Here we have 11 crystals that contain nitrogen, and for each one the table lists the mean nearest-neighbour distance and effective hole mass, all calculated with PBE+D3(BJ) in CP2K.

```
crystal     structure  mean nearest-neighbour distance (Å)  hole mass (mₑ)
Ga2InN3         I-4m2                               2.0092             0.2
InAlN2          P-4m2                               1.9817             0.3
InAlN2           P3m1                               1.9562             0.4
Zn2GeSnN4          Pc                               1.9466             0.3
AlGa2N3        P6_3mc                               1.9245             0.6
GaAlN2          P-4m2                               1.9099             0.5
GaAlN2            R3m                               1.9069             0.5
GaAl3N4         P-43m                               1.9000             1.0
Zn2SiSnN4          Pc                               1.8650             0.9
MgZn3Si4N8         P1                               1.8209             1.1
ZnSiN2            R3m                               1.7804             0.6
```

Of all the crystals here, MgZn3Si4N8 gives the largest effective hole mass, 1.1 mₑ, and Ga2InN3 the smallest effective hole mass, 0.2 mₑ. There's a trend here: go to a larger effective hole mass and the mean nearest-neighbour distance tends to be smaller. Take GaAl3N4 and ZnSiN2, though. The effective hole mass of GaAl3N4 is larger, 1.0 mₑ to 0.6 mₑ, but its mean nearest-neighbour distance, at 1.9000 Å, is larger than the 1.7804 Å of ZnSiN2. The 3 crystals that contain silicon have a mean effective hole mass of 0.9 mₑ, and the rest a mean of 0.5 mₑ.

Whether all of these crystals can be made is not something these calculations show, and some are known only on paper.